Table of band gaps, crystals that contain tin

The table holds calculated band gaps of 12 crystals that contain tin. Method: G0W0@PBE. Program: VASP 6.6.1. These calculations start from structures relaxed with another method, PBEsol. The mean atomic mass comes from the formula, not from the calculations.

| crystal | structure | band gap (eV) | mean atomic mass (u) |
|---|---|---|---|
| ScAuSn | half-Heusler | 0.17 | 120 |
| HfSnS4 | P2_1/m | 0.56 | 71 |
| Si11Sn | P-4m2 | 0.76 | 36 |
| Si5Sn | Imm2 | 0.80 | 43 |
| Si5Sn3 | P-43m | 0.85 | 62 |
| Cs2SnPbI6 | P4/mmm | 1.06 | 135 |
| Cs2SnPbI6 | P4/m | 1.31 | 135 |
| ZrHfSn2O6 | R3m | 3.57 | 60 |
| ZrGe2SnO6 | R3m | 3.97 | 45 |
| Hf3SnO8 | P-4m2 | 4.00 | 65 |
| MgSnO3 | R3c | 4.11 | 38 |
| BaSrTiSnO6 | Pmmm | 4.38 | 49 |

The band gap is largest for BaSrTiSnO6 (4.38 eV) and smallest for ScAuSn (0.17 eV). In this table, the band gap does not follow the mean atomic mass in any clear way.